**Crystals of space group P4/nmm that contain oxygen, with calculated band gap and volume per atom**

The table lists band gap and volume per atom for 9 crystals of space group P4/nmm that contain oxygen. All values were calculated with vdW-DF-cx in SIESTA 5.4.2.

| crystal | band gap (eV) | volume per atom (Å³) |
|---|---|---|
| ZnGeO2 | 1.3 | 12.897 |
| GeSnO2 | 0.8 | 16.053 |
| YClO | 5.0 | 16.503 |
| LiBiSO | 1.4 | 16.663 |
| MgPbO2 | 1.6 | 18.063 |
| BaO | 3.3 | 19.804 |
| BiBrO | 2.0 | 20.452 |
| LaBiS2O | 0.7 | 22.707 |
| YIO | 3.4 | 23.187 |

Volume per atom says little about band gap in this set. No clear pattern shows. YIO has the largest volume per atom in the table, 23.187 Å³. ZnGeO2 has the smallest volume per atom, 12.897 Å³.